**Calculated values: lattice parameter c, maximum zone-centre phonon frequency without LO shift and electronic permittivity of crystals of space group Cm that contain nitrogen**

In the following table, 6 crystals of space group Cm that contain nitrogen are compared by their lattice parameter c, maximum zone-centre phonon frequency without LO shift and electronic permittivity, as calculated with PBE in VASP.

| crystal | c (Å) | max. phonon at Γ, no LO shift (cm⁻¹) | electronic relative permittivity |
|---|---|---|---|
| Sc2AlInN4 | 5.460 | 633 | 8.8 |
| AlBN2 | 4.902 | 1120 | 5.1 |
| ScAlIn2N4 | 6.018 | 621 | 6.6 |
| YAlGaN3 | 5.228 | 696 | 5.8 |
| ScAl2GaN4 | 5.619 | 695 | 5.6 |
| Sc2AlGaN4 | 5.360 | 670 | 8.8 |

There is a general tendency for the maximum zone-centre phonon frequency without LO shift to be lower when the lattice parameter c is larger. Against this tendency, the maximum zone-centre phonon frequency without LO shift of ScAl2GaN4 is higher than that of Sc2AlInN4, 695 cm⁻¹ as opposed to 633 cm⁻¹, even though ScAl2GaN4 has the larger lattice parameter c of the two (5.619 Å as opposed to 5.460 Å). The highest maximum zone-centre phonon frequency without LO shift belongs to AlBN2 (1120 cm⁻¹), the lowest to ScAlIn2N4 (621 cm⁻¹).